# Minimum direct gaps in crystals of space group P2_1/c, calculated values

Below are 12 crystals of space group P2_1/c. The columns give their minimum direct gaps. These values come from HSE06 calculations in the unnamed plane-wave code. A separate relaxation with PBEsol gave the crystal structures. The mean atomic mass is a property of the formula. The calculations do not produce it.

```
crystal  minimum direct gap (eV)  mean atomic mass (u)
FeAsS                        1.7                 54.28
RuAsS                        2.1                 69.35
HfTiO4                       3.8                 48.39
TiO2                         3.9                 26.62
ZrGeO4                       4.3                 37.98
ZrSiO4                       4.4                 30.55
RbSeCF3                      4.9                 38.91
GeTe2O6                      5.3                 47.09
LiTaO3                       5.6                 47.18
SiO2                         7.6                 20.03
RbCOF3                       8.2                 28.41
CO2                          8.6                 14.67
```

CO2 has the largest minimum direct gap in the table, at 8.6 eV. FeAsS has the smallest, at 1.7 eV. The mean atomic mass mostly falls as the minimum direct gap grows. A few crystals may break this pattern. Compare LiTaO3 with TiO2. The minimum direct gap is larger for LiTaO3, at 5.6 eV against 3.9 eV. The mean atomic mass of LiTaO3, 47.18 u, is nevertheless higher than that of TiO2, 26.62 u.